## Formation energy, density of states near the Fermi level and volume per atom of crystals that contain vanadium

For this exercise I calculated the formation energy, density of states near the Fermi level and volume per atom of 10 crystals that contain vanadium with r2SCAN, running the unnamed code, and collected the results in the table below.

| crystal | structure | formation energy (eV/atom) | DOS within 0.2 eV of the Fermi level (states/eV per atom) | volume per atom (Å³) |
|---|---|---|---|---|
| Nb7V | I4/mmm | 0.027 | 1.505 | 17.46 |
| Ta2V | I4/mmm | 0.026 | 1.481 | 16.51 |
| V3W | P4/mmm | -0.039 | 1.361 | 13.90 |
| ZrV3N4 | I4/mmm | -1.245 | 0.838 | 9.60 |
| VMoC2 | R3m | 0.158 | 0.665 | 12.02 |
| TaVGe | P3m1 | 0.113 | 0.557 | 16.37 |
| V2CN | P-6m2 | -0.874 | 0.548 | 10.18 |
| Nb2V2CN3 | P3m1 | -0.923 | 0.506 | 9.88 |
| VCu2Ge | P4/mmm | -0.063 | 0.505 | 12.70 |
| HfTaVC2 | R3m | -0.687 | 0.357 | 12.48 |

I see a tendency for formation energy and volume per atom to go up together, with some exceptions. Compare VMoC2 with Ta2V: with formation energy values of 0.158 eV/atom and 0.026 eV/atom, the formation energy of VMoC2 is higher. Its volume per atom, however, is smaller, at 12.02 Å³ against 16.51 Å³.

Among the 3 crystals that contain nitrogen, the volume per atom averages 9.89 Å³. The remaining crystals average 14.49 Å³. The volume per atom ranges from 9.60 Å³ for ZrV3N4 up to 17.46 Å³ for Nb7V.